# Crystals that contain indium, with calculated volume per atom and formation energy

Listed below are 8 crystals that contain indium with their volume per atom and formation energy, as calculated with PBEsol in VASP 6.6.1. Some of these crystals exist only on paper, and calculations of this kind did not show whether all of them can be made.

| crystal | volume per atom (Å³) | formation energy (eV/atom) |
|---|---|---|
| In2NiCu4Ag (Pm) | 14.12 | -0.001 |
| Al3InAg2 (Fmm2) | 18.33 | 0.017 |
| ScAlGaIn3N6 (Cm) | 13.68 | -0.594 |
| In6TeO12 (R-3) | 12.36 | -1.585 |
| In5BN6 (R3) | 13.31 | -0.052 |
| In7Sn (P-6m2) | 25.86 | 0.011 |
| InFe2AgTe4 (I-42m) | 28.78 | 0.047 |
| InCdGe (half-Heusler) | 24.46 | 0.147 |

No crystal in the table exceeded InFe2AgTe4 in volume per atom, which came to 28.78 Å³, and none fell below In6TeO12, at 12.36 Å³. The crystals with the higher formation energy generally also had the larger volume per atom. Not every crystal followed this tendency. Al3InAg2, with a formation energy of 0.017 eV/atom, had a higher formation energy than In7Sn (0.011 eV/atom), yet its volume per atom of 18.33 Å³ was smaller than the 25.86 Å³ of In7Sn.